This exercise uses calculated data for 9 crystals of space group P4/mmm. The table gives density of states near the Fermi level and Fermi velocity, obtained with PBE in GPAW 26.7.0.

| crystal | DOS within 0.2 eV of the Fermi level (states/eV per atom) | mean Fermi velocity (×10⁵ m/s) |
|---|---|---|
| Hf2SN | 0.5 | 8.062 |
| AlNi2Si | 0.3 | 7.724 |
| Ti2CN | 0.3 | 5.927 |
| TiTa | 1.6 | 3.416 |
| Zr2CuOs | 0.8 | 3.253 |
| Nb2CrFe | 0.8 | 2.982 |
| Fe2PdRu | 1.1 | 2.960 |
| CoNiPd2 | 1.5 | 2.215 |
| Fe2PtRu | 1.6 | 2.096 |

Look at the column for the Fermi velocity. Its largest entry, 8.062 ×10⁵ m/s, is that of Hf2SN. Its smallest entry, 2.096 ×10⁵ m/s, is that of Fe2PtRu. Compare any two crystals in the table. In most cases, the one with the higher density of states near the Fermi level has the lower Fermi velocity.

TiTa and Fe2PdRu run against this tendency. Although TiTa has the higher density of states near the Fermi level (1.6 states/eV per atom, compared with 1.1 states/eV per atom for Fe2PdRu), its Fermi velocity of 3.416 ×10⁵ m/s is higher than the 2.960 ×10⁵ m/s of Fe2PdRu. We now average the Fermi velocity over two groups. For the 3 crystals that contain iron, the mean is 2.679 ×10⁵ m/s. For all others it is 5.099 ×10⁵ m/s.